### Distance to the site's neighbours and change in volume per atom across point defects in crystals that contain fluorine

The table lists the distance to the site's neighbours and change in volume per atom of 8 point defects in crystals that contain fluorine, calculated with PET-OMAD-S in UPET 0.3.1.

| crystal | crystal structure | defect | mean distance to neighbours (Å) | change in volume (%) |
|---|---|---|---|---|
| Ba6NO3F2 | C2/m | K-doped, cell of 36 atoms | 2.9122 | 0.20 |
| Ti2Pb2P3F3 | Pmmm | Si-doped, cell of 30 atoms | 2.5730 | 0.28 |
| CdF2 | fluorite | Bi-doped, cell of 24 atoms | 2.3451 | 3.10 |
| Li2ZnCdF6 | R3 | Pb-doped, cell of 40 atoms | 2.3390 | 7.39 |
| Ag2F | CdI2 type | 11.1% H | 2.3154 | -0.89 |
| Na2CaOF2 | P4/mmm | Li-doped, cell of 24 atoms | 2.1344 | -2.05 |
| RbAgF3 | I4/mcm | 16.7% O | 1.9629 | -0.48 |
| AlPbS2F | P4/mmm | 16.7% O | 1.7565 | 0.38 |

The change in volume per atom ranges from -2.05 % for Li-doped Na2CaOF2 up to 7.39 % for Pb-doped Li2ZnCdF6. The table shows no clear relation between the change in volume per atom and the distance to the site's neighbours.